### Calculated lattice parameter a and elastic constant C33 for crystals of space group R3

Below are 10 crystals of space group R3 with their lattice parameter a and elastic constant C33, all computed at the SevenNet-l3i5+D3(BJ) level using SevenNet 0.13.0.

\begin{tabular}{lrr}
\hline
crystal & a (Å) & C33 (GPa) \\
\hline
Mg2TiGeO6 & 5.0391 & 266.6 \\
ScAlGa2O6 & 5.0601 & 297.9 \\
MgCdGe2O6 & 5.0883 & 237.5 \\
HfZn2SiO6 & 5.0902 & 281.6 \\
Mg2GeSnO6 & 5.1555 & 289.2 \\
ScAlIn2O6 & 5.2992 & 234.5 \\
HfZn2SnO6 & 5.3158 & 228.5 \\
LiTaNbAgO6 & 5.3518 & 83.3 \\
La2YScO6 & 5.8888 & 130.6 \\
AlGaIn2S6 & 6.3586 & 117.3 \\
\hline
\end{tabular}

As the elastic constant C33 rises, the lattice parameter a mostly drops, though not in every case. Mg2GeSnO6 runs against this trend: its elastic constant C33 is higher than that of Mg2TiGeO6 (289.2 GPa against 266.6 GPa), yet its lattice parameter a, at 5.1555 Å, is larger than the 5.0391 Å of Mg2TiGeO6. Of all entries, ScAlGa2O6 has the highest elastic constant C33, at 297.9 GPa, and LiTaNbAgO6 the lowest, at 83.3 GPa.